# Computed values of maximum gap near the Fermi level and substitution energy in chlorine-doped crystals

The table lists maximum gap near the Fermi level and substitution energy for 10 chlorine-doped crystals. All values were calculated with r2SCAN+rVV10 in VASP 6.6.1.

\begin{tabular}{lrrrr}
\hline
crystal & crystal structure & defect & max. gap near the Fermi level (eV) & substitution energy (eV) \\
\hline
W2Te2SeS & P3m1 & Cl-doped, cell of 24 atoms & 0.32 & 0.1 \\
Ge7SnSe8 & Cm & Cl-doped, cell of 32 atoms & 0.92 & 0.3 \\
Sn2SeS & Pmn2\_1 & Cl-doped, cell of 32 atoms & 0.62 & 0.2 \\
WTe2 & P6\_3/mmc & Cl-doped, cell of 24 atoms & 0.29 & -0.1 \\
Mo4Te5S3 & Cm & Cl-doped, cell of 24 atoms & 0.25 & 0.9 \\
GeBi4Te7 & P-3m1 & Cl-doped, cell of 36 atoms & 0.65 & -0.3 \\
WSeS & P-6m2 & Cl-doped, cell of 24 atoms & 0.61 & 1.6 \\
GeAs2Te4 & R-3m & Cl-doped, cell of 28 atoms & 0.36 & -0.4 \\
WMo3Te5S3 & Cm & Cl-doped, cell of 24 atoms & 0.34 & 1.0 \\
PbSb2Te4 & R-3m & Cl-doped, cell of 28 atoms & 0.52 & -0.1 \\
\hline
\end{tabular}

For Cl-doped Ge7SnSe8, the maximum gap near the Fermi level is 0.92 eV. No other crystal in the table reaches this value. At the other end, Cl-doped Mo4Te5S3 has the smallest maximum gap near the Fermi level, 0.25 eV. Knowing the maximum gap near the Fermi level of a crystal in this table says little about its substitution energy.